The table lists density, effective electron mass and formation energy for 13 crystals of four elements, calculated with PBEsol in VASP 6.6.1.

\begin{tabular}{lrrr}
\hline
crystal & density (g/cm³) & electron mass (mₑ) & formation energy (eV/atom) \\
\hline
Ag6BiPS6 (R3) & 6.1 & 0.410 & -0.122 \\
ZnSiCS (P3m1) & 4.1 & 0.361 & -0.194 \\
Mg2Be4P3N (Cm) & 2.5 & 0.533 & -0.508 \\
Mg3Zn5SeS7 (P3m1) & 3.5 & 0.186 & -1.005 \\
ScAl3B2N6 (Cm) & 3.2 & 1.905 & -1.038 \\
YSc3InN5 (R3m) & 5.6 & 0.357 & -1.563 \\
GaBSO2 (Ima2) & 3.6 & 0.360 & -1.573 \\
Ca8Bi3PO2 (Amm2) & 4.8 & 0.223 & -1.609 \\
ScAlSb2O6 (C2/m) & 5.5 & 0.227 & -2.122 \\
SrZrGa2O6 (R32) & 6.2 & 0.731 & -2.495 \\
ZrTi3SO7 (Cm) & 4.0 & 1.650 & -2.877 \\
LaYSi2O7 (C2/m) & 4.4 & 0.562 & -3.307 \\
LaSc5Al2O12 (Cm) & 4.4 & 3.202 & -3.419 \\
\hline
\end{tabular}

The density is highest for SrZrGa2O6, at 6.2 g/cm³, and lowest for Mg2Be4P3N, at 2.5 g/cm³. The formation energy varies without clear regard to the density. For Ag6BiPS6 and SrZrGa2O6, the density is nearly equal (6.1 g/cm³, 6.2 g/cm³), whereas the formation energy is clearly not (−0.122 eV/atom, −2.495 eV/atom).